All values in the table were calculated with r2SCAN in the unnamed code and give the work function and density of states near the Fermi level of 16 films that contain zirconium. Structural relaxation was carried out beforehand with PBEsol.

| crystal | crystal structure | film | work function (eV) | DOS within 0.2 eV of the Fermi level (states/eV per atom) |
|---|---|---|---|---|
| ZrTiSi2(100) | P2_1/m | 10.3 Å | 3.561 | 0.53 |
| ZrHfCO(11-20) | R3m | 6.5 Å | 3.232 | 0.52 |
| ZrVC2(10-10) | R-3m | 3.6 Å | 3.198 | 0.34 |
| Zr2CS(11-20) | P6_3/mmc | 8.5 Å | 3.087 | 0.44 |
| ZrRuAs(10-10) | P-62m | 22.7 Å | 3.680 | 0.59 |
| ZrNi4As2(001) | P4_2/mnm | 7.4 Å | 4.563 | 0.77 |
| Zr2CN(110) | P4/mmm | 9.2 Å | 2.923 | 0.17 |
| Zr4CN3(010) | C2/m | 6.4 Å | 3.642 | 0.60 |
| ZrHfCN(11-20) | R3m | 8.1 Å | 3.036 | 0.24 |
| Zr3C2N(10-10) | P-31m | 4.9 Å | 3.213 | 0.50 |
| ZrCo6Si6(10-11) | P6/mmm | 11.0 Å | 5.008 | 0.57 |
| ZrHfTa2NbC5(010) | Imm2 | 6.8 Å | 3.413 | 0.21 |
| ZrN(10-10) | NiAs type | 11.0 Å | 3.607 | 0.38 |
| ZrTi2NbN4(11-20) | R3m | 7.7 Å | 3.019 | 0.47 |
| ZrVP(001) | Pnma | 15.6 Å | 3.818 | 0.64 |
| ZrHfSi2(100) | Pmn2_1 | 7.5 Å | 3.533 | 0.39 |

Where the work function is larger, the density of states near the Fermi level is mostly higher as well. Against this tendency, ZrHfTa2NbC5(010) has a larger work function than ZrTi2NbN4(11-20) (3.413 eV and 3.019 eV) and still a lower density of states near the Fermi level (0.21 states/eV per atom and 0.47 states/eV per atom). Of all entries, ZrCo6Si6(10-11) has the largest work function and Zr2CN(110) the smallest work function, with 5.008 eV and 2.923 eV.